# Degree of spin polarisation near the Fermi level, density of states near the Fermi level and maximum atomic spin moment across crystals of three elements

Calculations with LDA (VWN), run in FLEUR, supply the degree of spin polarisation near the Fermi level, density of states near the Fermi level and maximum atomic spin moment of the 12 crystals of three elements in the table. Before these calculations, the crystal structures had been relaxed with PBE+D3(BJ).

\begin{tabular}{lrrrr}
\hline
crystal & structure & degree of spin polarisation (\%) & DOS within 0.2 eV of the Fermi level (states/eV per atom) & max. spin moment of an atom (μB) \\
\hline
V2Se2S & P-3m1 & 53.64 & 0.857 & 1.563 \\
VPtTe4 & P2/m & 47.80 & 0.652 & 1.477 \\
VPtSe4 & P2/m & 61.45 & 0.518 & 1.174 \\
Ce2TeI2 & R-3m & 83.50 & 3.385 & 1.006 \\
VPtS4 & P2/m & 71.54 & 0.437 & 1.002 \\
HfVSe4 & P2/m & 51.57 & 0.561 & 0.941 \\
TiVTe4 & P2/m & 26.24 & 0.708 & 0.863 \\
HfVS4 & P2/m & 58.74 & 0.559 & 0.829 \\
TaVSe4 & P-6m2 & 18.78 & 0.757 & 0.649 \\
VSnS4 & P2/m & 24.26 & 0.521 & 0.435 \\
Re2TeS3 & P3m1 & 7.14 & 0.798 & 0.192 \\
VSeS & P-6m2 & 4.25 & 0.998 & 0.168 \\
\hline
\end{tabular}

The degree of spin polarisation near the Fermi level and the maximum atomic spin moment mostly rise together in this table. Compare Ce2TeI2 with V2Se2S: the degree of spin polarisation near the Fermi level of Ce2TeI2, 83.50 %, exceeds that of V2Se2S, 53.64 %, yet the maximum atomic spin moment of Ce2TeI2, 1.006 μB, is smaller than the 1.563 μB of V2Se2S.